### Maximum atomic spin moment, change in volume per atom and distance to the site's neighbours in a set of cadmium-doped crystals

All values in the table are calculated results: the maximum atomic spin moment, change in volume per atom and distance to the site's neighbours of 15 cadmium-doped crystals, obtained with PBE in Quantum ESPRESSO.

```
crystal,crystal structure,defect,max. spin moment of an atom (μB),change in volume (%),mean distance to neighbours (Å)
AlN,zinc blende,"Cd-doped, cell of 54 atoms",0.12,1.70,2.1679
LiHF2,R-3m,"Cd-doped, cell of 64 atoms",0.24,5.72,2.4916
ScGaIn2O6,R3,"Cd-doped, cell of 40 atoms",0.11,2.36,2.2733
LiF,I4/mmm,"Cd-doped, +0.5% biaxial strain in the (001) plane, cell of 32 atoms",0.17,13.37,2.4555
BiFeO3,R3c,"Cd-doped, cell of 30 atoms",3.52,-3.04,2.3899
ScAlO3,R3c,"Cd-doped, cell of 40 atoms",0.09,4.77,2.2296
AlF3,Cmcm,"Cd-doped, cell of 24 atoms",0.14,5.14,2.1595
GaIn3Se2S2,Pm,"Cd-doped, cell of 32 atoms",0.07,1.80,2.7098
GaInO3,P6_3/mmc,"Cd-doped, cell of 30 atoms",0.17,3.26,2.1742
VAl3O6,R3,"Cd-doped, cell of 40 atoms",1.23,1.67,2.2584
NaAlO2,R-3m,"Cd-doped, +1.2% biaxial strain in the (0001) plane, cell of 28 atoms",0.12,1.33,2.1887
NaFeO2,C2/m,"Cd-doped, cell of 32 atoms",3.63,2.73,2.2980
Mn3O4,I4_1/amd,"Cd-doped, cell of 28 atoms",3.77,2.01,2.1761
AlIn3O6,R3,"Cd-doped, cell of 40 atoms",0.10,0.49,2.3228
AlGa2InO6,R3,"Cd-doped, cell of 40 atoms",0.11,0.48,2.2710
```

Knowing the change in volume per atom of a crystal in this table does not tell us much about its maximum atomic spin moment. Cd-doped Mn3O4 comes out with the largest maximum atomic spin moment in the table, 3.77 μB, while Cd-doped GaIn3Se2S2 has the smallest, 0.07 μB.